The following values of maximum atomic spin moment and band gap on the k-point mesh were calculated for 6 crystals that contain manganese with r2SCAN, using VASP. Prior to these calculations, the structures were relaxed with PBE+U. Zero stands for any gap under 0.1 eV. The mean atomic mass is derived from the formula of each crystal and is not a calculated quantity.

```
crystal           mean atomic mass (u)  max. spin moment of an atom (μB)  gap on the k-point mesh (eV)
K3Mn2O4 (Fddd)                      32                              4.12                           0.0
KNa7Mn2O6 (C2/m)                    25                              4.27                           0.3
Na2MnCuF6 (P4mm)                    28                              4.50                           0.0
MnCd3FeO5 (Cm)                      53                              4.51                           0.0
MnSnF4 (C2/c)                       42                              4.60                           3.4
KMnP3O9 (P-6c2)                     24                              4.61                           3.8
```

The band gap on the k-point mesh is mostly larger where the maximum atomic spin moment is larger, though not in every case. MnCd3FeO5 and KNa7Mn2O6 run against this tendency: MnCd3FeO5 has the larger maximum atomic spin moment (4.51 μB against 4.27 μB), yet its band gap on the k-point mesh is smaller (0.0 eV against 0.3 eV). The maximum atomic spin moment ranges from 4.12 μB for K3Mn2O4 to 4.61 μB for KMnP3O9. The 3 crystals that contain potassium have a mean maximum atomic spin moment of 4.33 μB, the others one of 4.54 μB. Calculations of this kind say nothing about whether each of these crystals can be prepared. Several are hypothetical.